For each of 14 crystals of space group C2/m that contain molybdenum, the table records the density and mean nearest-neighbour distance as calculated with PBE in GPAW.

| crystal | density (g/cm³) | mean nearest-neighbour distance (Å) |
|---|---|---|
| TiMo2SnS8 | 4.087 | 2.439 |
| HfMo2SnS8 | 4.724 | 2.454 |
| CrMoB8 | 4.871 | 1.832 |
| WMoO6 | 5.684 | 1.908 |
| MoP2 | 5.927 | 2.402 |
| Al6WMo | 6.008 | 2.709 |
| Mo6C5 | 8.448 | 2.078 |
| W2MoSi6 | 8.526 | 2.609 |
| WMoSi2Ge2 | 9.179 | 2.651 |
| W2Mo3 | 13.686 | 2.742 |
| W3Mo4 | 13.941 | 2.740 |
| W3Mo2 | 15.450 | 2.746 |
| W5Mo2 | 16.458 | 2.747 |
| W7Mo | 17.863 | 2.752 |

No crystal in the table exceeds the mean nearest-neighbour distance of W7Mo, which is 2.752 Å, and none falls below that of CrMoB8, which is 1.832 Å. Crystals with a larger mean nearest-neighbour distance tend to have a higher density as well, although the relation is not strict. Compared with WMoO6, TiMo2SnS8 has the larger mean nearest-neighbour distance (2.439 Å against 1.908 Å) and yet the lower density (4.087 g/cm³ against 5.684 g/cm³). Al6WMo and W3Mo4 have almost the same mean nearest-neighbour distance (2.709 Å and 2.740 Å), but their densities differ clearly: 6.008 g/cm³ against 13.941 g/cm³.